# Data on point defects in crystals that contain zirconium: distance to the site's neighbours and change in volume per atom

For 7 point defects in crystals that contain zirconium, the distance to the site's neighbours and change in volume per atom were calculated with PET-OMat-S using UPET 0.3.1, and the results are given below.

```
crystal     crystal structure                      defect  mean distance to neighbours (Å)  change in volume (%)
Zr2Hf3N5                 R-3m                    16.7% Sc                           2.2846                  -0.4
Zr3MoC4                  C2/m                    8.33% Sc                           2.3066                  -0.4
ZrHfN2                 P4/mmm   C-doped, cell of 32 atoms                           2.2652                   0.5
ZrHf2Ti2N5               R-3m                       20% C                           2.2669                   1.6
ZrNi2             cubic Laves  Ag-doped, cell of 24 atoms                           2.5508                   2.3
Zr7HfN8                I4/mmm                    14.3% Sn                           2.3259                   2.6
Ba3Zr2O7               I4/mmm  As-doped, cell of 24 atoms                           2.6214                   9.5
```

The distance to the site's neighbours is largest for As-doped Ba3Zr2O7 (2.6214 Å) and smallest for C-doped ZrHfN2 (2.2652 Å). Where the change in volume per atom is larger, the distance to the site's neighbours is mostly larger too. ZrHf2Ti2N5 with 20% C and Zr3MoC4 with 8.33% Sc go against this tendency. The change in volume per atom of ZrHf2Ti2N5 with 20% C is larger (1.6 % against -0.4 %), yet its distance to the site's neighbours is smaller: 2.2669 Å against 2.3066 Å. Of the crystals, 4 contain hafnium. Their mean distance to the site's neighbours is 2.2856 Å, compared with 2.4929 Å for the remainder.